**Results for crystals that contain silicon: density and volume per atom**

The following table contains calculated density and volume per atom for 17 crystals that contain silicon. The calculations were done with r2SCAN in VASP 6.6.1. Unlike the other columns, the mean atomic mass was not calculated but obtained from the formula.

| crystal | density (g/cm³) | volume per atom (Å³) | mean atomic mass (u) |
|---|---|---|---|
| LaPtSi (I4_1md) | 9.021 | 22.218 | 120.7 |
| Mg2SiGeP4 (I-4) | 2.654 | 21.372 | 34.2 |
| SnSiO4 (P321) | 3.004 | 19.422 | 35.1 |
| Zr2Ag2Si3Ge (P-4m2) | 6.667 | 17.282 | 69.4 |
| RbAlSiO4 (P6_3) | 3.204 | 15.145 | 29.2 |
| Si5Sn3C6 (R3m) | 4.539 | 14.859 | 40.6 |
| CoPtSiGe (Pm) | 10.506 | 14.017 | 88.7 |
| V4Co4Si3Sn (P-43m) | 6.479 | 13.722 | 53.5 |
| Co2NiSi6 (I4/mmm) | 5.059 | 12.585 | 38.3 |
| Co3Pd2RuSi3 (Amm2) | 8.534 | 12.431 | 63.9 |
| Si6GeSnC6 (R3m) | 4.174 | 12.273 | 30.9 |
| Si6SnC5 (Pmm2) | 3.957 | 12.144 | 28.9 |
| HfSi3Ge2N8 (Pm) | 5.154 | 11.969 | 37.1 |
| TiNi4Si3 (R3) | 6.474 | 11.764 | 45.9 |
| Ni8SiGe3 (P-6m2) | 8.754 | 11.311 | 59.6 |
| HfSiO4 (P-4m2) | 7.419 | 10.093 | 45.1 |
| BeSiN2 (Pca2_1) | 3.153 | 8.573 | 16.3 |

In general, the density is higher where the mean atomic mass is higher, though not in every case. For Mg2SiGeP4 and Si6SnC5, the trend is reversed: Mg2SiGeP4 has the higher mean atomic mass of the two (34.2 u and 28.9 u), but the density of Mg2SiGeP4 (2.654 g/cm³) is lower than that of Si6SnC5 (3.957 g/cm³). Each atom of Mg2SiGeP4 takes up more room than an atom of Si6SnC5 (21.372 Å³ against 12.144 Å³). That is why Mg2SiGeP4 is the less dense crystal, despite its heavier atoms. I also find the tendency broken for SnSiO4 and RbAlSiO4. Here SnSiO4 has a mean atomic mass of 35.1 u and RbAlSiO4 one of 29.2 u, so the mean atomic mass of SnSiO4 is higher, but the density of SnSiO4 is lower, at 3.004 g/cm³ against 3.204 g/cm³. Even with heavier atoms, SnSiO4 is less dense than RbAlSiO4. The reason is the volume per atom, which is 19.422 Å³ for SnSiO4 and 15.145 Å³ for RbAlSiO4. Separating the 4 crystals that contain cobalt from the rest gives mean densities of 7.645 g/cm³ and 5.244 g/cm³, respectively.